9 crystals of the WC type that contain nitrogen with their lattice parameter a and density, calculated with PBE in CP2K. The mean atomic mass is not calculated but taken from the formula.

| crystal | mean atomic mass (u) | a (Å) | density (g/cm³) |
|---|---|---|---|
| AlN | 20.5 | 2.84 | 3.8 |
| ScN | 29.5 | 3.11 | 4.1 |
| VN | 32.5 | 2.74 | 6.3 |
| YN | 51.5 | 3.36 | 5.7 |
| NbN | 53.5 | 2.96 | 8.1 |
| MoN | 55.0 | 2.88 | 8.9 |
| InN | 64.4 | 3.28 | 7.8 |
| HfN | 96.2 | 3.08 | 13.4 |
| TaN | 97.5 | 2.94 | 14.9 |

Of all entries, YN has the largest lattice parameter a and VN the smallest lattice parameter a, with 3.36 Å and 2.74 Å. Between lattice parameter a and mean atomic mass there is no clear trend in these data.

VN 2.74 Å, NbN 2.96 Å, TaN 2.94 Å: only one element changes, down a group, and lattice parameter a does not move one way only. NbN and TaN have nearly the same lattice parameter a (2.96 Å, 2.94 Å) but clearly different mean atomic mass (53.5 u, 97.5 u).